### Crystals that contain selenium with their calculated Fermi velocity, minimum optical phonon frequency and band gap

This table gives calculated Fermi velocity, minimum optical phonon frequency and band gap for 9 crystals that contain selenium. The method is PBEsol, and the calculations were done in GPAW.

```
crystal           mean Fermi velocity (×10⁵ m/s)  min. optical phonon at Γ (cm⁻¹)  band gap (eV)
Cd2SeS (P4/mmm)                              3.4                            40.59           0.00
Ta2SeC (Imm2)                                3.6                           107.34           0.00
CuSe (wurtzite)                              4.7                            56.06           0.00
BeSnSe2 (R-3m)                               5.4                          -103.46           0.00
In2Se (I4/mmm)                               5.8                            64.70           0.00
ZnSnSe2 (R-3m)                               6.2                            25.73           0.00
SiH2Se (P4/mmm)                              6.6                           -46.89           0.00
CaCuSe2 (P4/mmm)                             6.7                           -52.78           0.00
ZnPbSeS (P4/mmm)                             7.3                          -129.25           0.00
```

At one end of the minimum optical phonon frequency column stands Ta2SeC with 107.34 cm⁻¹. At the other end stands ZnPbSeS with -129.25 cm⁻¹. Crystals with a higher Fermi velocity tend to have a lower minimum optical phonon frequency. Compare In2Se with Cd2SeS. With 5.8 ×10⁵ m/s against 3.4 ×10⁵ m/s, In2Se has the higher Fermi velocity. Its minimum optical phonon frequency, however, is higher, at 64.70 cm⁻¹ against 40.59 cm⁻¹. ZnSnSe2 and BeSnSe2 also go against the tendency. ZnSnSe2 has the higher Fermi velocity (6.2 ×10⁵ m/s against 5.4 ×10⁵ m/s), yet its minimum optical phonon frequency is higher than that of BeSnSe2: 25.73 cm⁻¹ against -103.46 cm⁻¹.

Band gaps calculated with PBEsol are usually smaller than measured ones. The table lists phonon frequencies. Any negative entry marks an imaginary frequency, and so a structure that is not stable in this form.